### Density of states near the Fermi level and maximum atomic spin moment computed for crystals of four elements

The table lists density of states near the Fermi level and maximum atomic spin moment for 14 crystals of four elements, calculated with LDA in GPAW 26.7.0. The crystal structures had been relaxed with rev-vdW-DF2 before these calculations. The mean atomic mass requires no calculation, only the formula.

```
crystal	structure	DOS within 0.2 eV of the Fermi level (states/eV per atom)	max. spin moment of an atom (μB)	mean atomic mass (u)
VReSe2S2	P-6m2	0.839	0.4	76.54
VPtSnSe6	P3m1	0.374	1.3	93.17
VSnSe2S2	Pm	0.500	0.5	65.29
Co2SeI2O	Pmm2	0.994	0.9	77.77
InFeTeSe	P3m1	0.796	2.2	94.31
VPbAsN	P3m1	0.645	0.8	86.77
MnGa2GeTe5	P3m1	0.503	3.3	100.56
V2Si3Sn2C3	P3m1	0.792	1.4	45.96
TiVPtSe6	P3m1	0.430	1.1	85.30
MnFeTeSe	Pmm2	0.692	1.9	79.34
VPtTe2Se2	P3m1	0.533	1.4	109.86
CuGeSn2O4	Cm	0.490	0.0	54.70
VPtTe2Se2	P-6m2	0.778	0.1	109.86
Cr2SeI2O	Pmm2	0.466	2.9	75.46
```

The maximum atomic spin moment does not follow the mean atomic mass in any clear way here. MnGa2GeTe5 has the largest maximum atomic spin moment (3.3 μB), CuGeSn2O4 the smallest maximum atomic spin moment (0.0 μB). VReSe2S2 and Cr2SeI2O have nearly the same mean atomic mass (76.54 u and 75.46 u) but a clearly different maximum atomic spin moment (0.4 μB and 2.9 μB). Averaged over the 8 crystals that contain vanadium, the maximum atomic spin moment is 0.9 μB. Over the others it is 1.9 μB.